For 7 films that contain molybdenum, the work function, surface energy, density of states near the Fermi level and mean nearest-neighbour distance were computed with r2SCAN in the unnamed plane-wave code, and the results appear in the table.

```
crystal        crystal structure    film  work function (eV)  surface energy (J/m²)  DOS within 0.2 eV of the Fermi level (states/eV per atom)  mean nearest-neighbour distance (Å)
TiMo(010)                   Cmmm  21.0 Å                4.70                  2.343                                                      1.110                                2.662
Ru3Mo(0001)             P6_3/mmc   8.6 Å                4.63                  2.559                                                      0.948                                2.543
WMo(100)                    C2/m   8.9 Å                4.74                  3.278                                                      0.725                                2.667
WMoC(001)               P2_12_12   6.0 Å                4.35                  3.368                                                      0.644                                2.075
NbMoN2(11-20)               P3m1   5.8 Å                3.82                  2.651                                                      0.603                                2.066
MoAs2(010)                  C2/m   9.8 Å                4.69                  1.469                                                      0.514                                2.541
W2MoSi6(001)                C2/m   8.9 Å                4.03                  2.923                                                      0.413                                2.512
```

No crystal in the table exceeded the mean nearest-neighbour distance of WMo(100), which came to 2.667 Å, and none fell below the 2.066 Å of NbMoN2(11-20). Broadly, the crystals with the larger mean nearest-neighbour distances were also those with the larger work functions. A counterexample came from Ru3Mo(0001) and MoAs2(010): with 2.543 Å the mean nearest-neighbour distance of Ru3Mo(0001) was larger than the 2.541 Å of MoAs2(010), but its work function of 4.63 eV was smaller than 4.69 eV.